Data: Young's modulus, density and lattice parameter c of 7 crystals of space group Cmc2_1, each value calculated in LAMMPS 22 Jul 2025 with Stillinger-Weber.

```
crystal    Young's modulus (GPa)  density (g/cm³)  c (Å)
Zn2CdTe3                   53.20             5.75   7.19
CdHg2Se3                   58.97             7.42   7.01
CdHg2Se2S                  64.40             7.22   6.91
Zn3Te2Se                   73.11             5.54   6.87
CdHg2SeS2                  70.11             7.00   6.85
CdHg2S3                    76.66             6.74   6.76
Zn3TeS2                    92.42             4.72   6.54
```

In most cases, a crystal whose Young's modulus is higher has a smaller lattice parameter c. An exception: Zn3Te2Se, with a higher Young's modulus than CdHg2SeS2 (73.11 GPa against 70.11 GPa), has a lattice parameter c of 6.87 Å, which is larger than the 6.85 Å of CdHg2SeS2.